Calculated formation energy and lattice parameter a for crystals of the NiAs type

I ran r2SCAN calculations in VASP for 8 crystals of the NiAs type, and the table collects their formation energy and lattice parameter a.

| crystal | formation energy (eV/atom) | a (Å) |
|---|---|---|
| PtTe | -0.1955 | 4.239 |
| CrSb | -0.1123 | 4.005 |
| HfGe | -0.5864 | 3.803 |
| CdTe | -0.3693 | 4.318 |
| NbPt | -0.2483 | 4.046 |
| ZnSe | -0.5122 | 3.783 |
| SnBi | 0.1270 | 4.367 |
| CdS | -0.6658 | 3.845 |

Where the formation energy is higher, the lattice parameter a is usually larger too. CrSb does not fit the trend. Compared with CdTe, its formation energy is higher (-0.1123 eV/atom against -0.3693 eV/atom), while its lattice parameter a is smaller (4.005 Å against 4.318 Å).